This table covers 8 point defects in crystals that contain tantalum. The columns give change in volume per atom and distance to the site's neighbours, calculated with PET-OMAD-S using UPET.

| crystal | crystal structure | defect | change in volume (%) | mean distance to neighbours (Å) |
|---|---|---|---|---|
| Ta2Se8I | I422 | Te-doped, cell of 44 atoms | -2.20 | 3.01 |
| ScTaMo4 | F-43m | Hf-doped, cell of 24 atoms | 0.03 | 3.11 |
| TaW | Cmmm | Hf-doped, cell of 32 atoms | 0.43 | 2.81 |
| TaN | WC type | Hf-doped, cell of 36 atoms | 0.48 | 2.25 |
| Ta2NbN3 | P-6 | 8.33% Zr | 0.52 | 2.10 |
| TaNbC2 | R-3m | Zr-doped, cell of 28 atoms | 0.92 | 2.27 |
| TaCo2Mo | Cmmm | 12.5% Pd | 2.18 | 2.70 |
| TaVC | P-3m1 | Zr-doped, cell of 24 atoms | 2.89 | 2.21 |

Crystals with a larger distance to the site's neighbours mostly have a smaller change in volume per atom. TaCo2Mo with 12.5% Pd and Hf-doped TaN go against the tendency. The distance to the site's neighbours is larger for TaCo2Mo with 12.5% Pd, at 2.70 Å against 2.25 Å. Its change in volume per atom is still larger, at 2.18 % against 0.48 %. With a distance to the site's neighbours of 2.25 Å, Hf-doped TaN nearly matches Zr-doped TaVC at 2.21 Å. The change in volume per atom is 0.48 % for Hf-doped TaN but 2.89 % for Zr-doped TaVC. The change in volume per atom ranges from -2.20 % for Te-doped Ta2Se8I to 2.89 % for Zr-doped TaVC.